The table below lists the volume per atom and minimum direct gap of 8 crystals of two elements, all calculated with PBE+SOC in the unnamed code.

```
crystal           volume per atom (Å³)  minimum direct gap (eV)
SnO2 (P4_2/mnm)                   12.6                      0.7
RuAs2 (Pnnm)                      17.2                      0.8
RbAu (CsCl type)                  36.8                      1.4
CsAu (CsCl type)                  41.6                      1.4
TlI (rock salt)                   44.7                      1.8
TlBr (rock salt)                  38.5                      2.0
TlCl (rock salt)                  34.5                      2.3
AlN (wurtzite)                    10.6                      4.0
```

In this table the minimum direct gap and the volume per atom do not seem to be related in any clear way.